Crystals that contain cadmium compared by formation energies

Here we turn to 10 crystals that contain cadmium. Their formation energies, as calculated with PBEsol in Quantum ESPRESSO, are listed in the table that follows. Unlike the other columns, the mean atomic mass is not calculated but simply read off from the formula.

| crystal | structure | formation energy (eV/atom) | mean atomic mass (u) |
|---|---|---|---|
| ZrCdAu6Se3S3 | R3 | −0.25 | 122.75 |
| Ba3CdO4 | Pm-3m | −2.08 | 73.55 |
| Ca3CdI2N2 | Cmm2 | −0.88 | 64.31 |
| MgCd6O7 | C2/m | −1.28 | 57.91 |
| SrCd2O3 | Cmmm | −1.45 | 60.07 |
| Cd4TeSe2S | P3m1 | −0.50 | 95.91 |
| CdAu | WC type | −0.11 | 154.69 |
| TaCd3 | Cu3Au type | 0.25 | 129.55 |
| CdZnS2 | Cm | −0.71 | 60.48 |
| HgCdSe2 | P-4m2 | −0.37 | 117.74 |

The formation energy ranges from −2.08 eV/atom for Ba3CdO4 up to 0.25 eV/atom for TaCd3. The table suggests that the mean atomic mass generally follows the formation energy: crystals whose formation energy is higher mostly have a mean atomic mass that is higher too. The tendency does not hold for MgCd6O7 and Ba3CdO4. With a higher formation energy (−1.28 eV/atom against −2.08 eV/atom), MgCd6O7 still has a lower mean atomic mass (57.91 u against 73.55 u). Among the crystals, 3 contain oxygen. Their formation energy averages −1.60 eV/atom, and that of the others averages −0.37 eV/atom.